# Crystals that contain beryllium: computed minimum direct gaps

Calculations with PBEsol, carried out in FLEUR MaX-R8.1, give the minimum direct gaps of the 13 crystals that contain beryllium listed below. The mean atomic mass in the table is not a result of the calculations but follows from the formula.

```
crystal             mean atomic mass (u)  minimum direct gap (eV)
BeCdTeSe (Pmm2)                     82.0                     0.98
BeO (P4_2/mnm)                      12.5                     7.10
Be5Pt (F-43m)                       40.0                     0.77
BeHgS2 (P-4m2)                      68.4                     1.08
BeSnSeS (P3m1)                      59.7                     1.06
BeTe (zinc blende)                  68.3                     3.61
BeS (zinc blende)                   20.5                     5.54
BeO (zinc blende)                   12.5                     7.42
BeSe (zinc blende)                  44.0                     4.27
BeS (wurtzite)                      20.5                     5.01
Zn3BeSeS3 (P3m1)                    47.5                     1.95
ZnBeTeSe (R3m)                      70.2                     1.43
ZnBeCdTe3 (P3m1)                    94.9                     1.15
```

- A tendency can be seen for the minimum direct gap to be smaller in crystals whose mean atomic mass is higher.
- An exception to the tendency is found in ZnBeTeSe and Be5Pt, where the mean atomic mass is higher for ZnBeTeSe (70.2 u versus 40.0 u) while the minimum direct gap of ZnBeTeSe is larger (1.43 eV versus 0.77 eV).
- Along the series BeO (zinc blende) 7.42 eV, BeS (zinc blende) 5.54 eV, BeSe 4.27 eV, BeTe 3.61 eV, in which one element moves down its group, the minimum direct gap falls at each step.
- Of all the entries, BeO (zinc blende) reaches the largest minimum direct gap and Be5Pt the smallest minimum direct gap, at 7.42 eV and 0.77 eV respectively.